Calculations with PBE0 in VASP 6.6.1 gave the band gaps of 9 crystals that contain germanium. The table shows the results. All structures were first relaxed with PBE. The calculations here used those structures. The mean atomic mass comes from the chemical formula, not from the calculations.

```
crystal	mean atomic mass (u)	band gap (eV)
Si2GeO6 (C2)	24.98	7.260
Si3Ge5 (P-43m)	55.93	1.576
Sc2GeTe2Se2 (Imm2)	82.24	1.749
TiPtGe (half-Heusler)	105.19	2.282
SiGeO4 (P2_1/c)	27.45	5.365
Si7Ge (P-43m)	33.65	1.675
HfGeO4 (P-42_1m)	52.52	4.799
Si3GeO8 (C2)	23.74	7.335
SiGe2Sn (P-4m2)	73.01	1.098
```

The smallest band gap belongs to SiGe2Sn (1.098 eV). The largest belongs to Si3GeO8 (7.335 eV). Crystals with a higher mean atomic mass mostly have a smaller band gap. TiPtGe and Si3Ge5 break the pattern. The mean atomic mass is 105.19 u for TiPtGe and 55.93 u for Si3Ge5. The band gap is 2.282 eV for TiPtGe and 1.576 eV for Si3Ge5, so that of TiPtGe is larger. We can split the table in two. The 4 crystals that contain oxygen average 6.190 eV in band gap. The others average 1.676 eV.